Table of volumes per atom for crystals of space group P4/mmm

This page collects the volumes per atom of 9 crystals of space group P4/mmm, as calculated with SevenNet-l3i5 in SevenNet. The mean atomic mass depends only on the formula, so it is not an outcome of the calculations.

```
crystal     mean atomic mass (u)  volume per atom (Å³)
LaNbPb2O6                     74                16.463
Sr2TaBiO6                     66                15.643
Cr6IrRuN2                     63                11.155
Ba2ScTaO6                     60                14.465
Na2Hf2O5                      54                14.334
W3MoO12                       52                14.367
ZrGe2SnO6                     45                13.587
Sr3Fe2NiO6                    44                14.277
LaTiAl2O6                     34                10.184
```

On the whole, crystals with a larger volume per atom also have a higher mean atomic mass, though the trend is not strict. Comparing W3MoO12 and Cr6IrRuN2 shows an exception. The volume per atom is larger for W3MoO12 (14.367 Å³) than for Cr6IrRuN2 (11.155 Å³). The mean atomic mass, however, is lower for W3MoO12 (52 u) than for Cr6IrRuN2 (63 u). The volume per atom is largest for LaNbPb2O6 and smallest for LaTiAl2O6, at 16.463 Å³ and 10.184 Å³ respectively.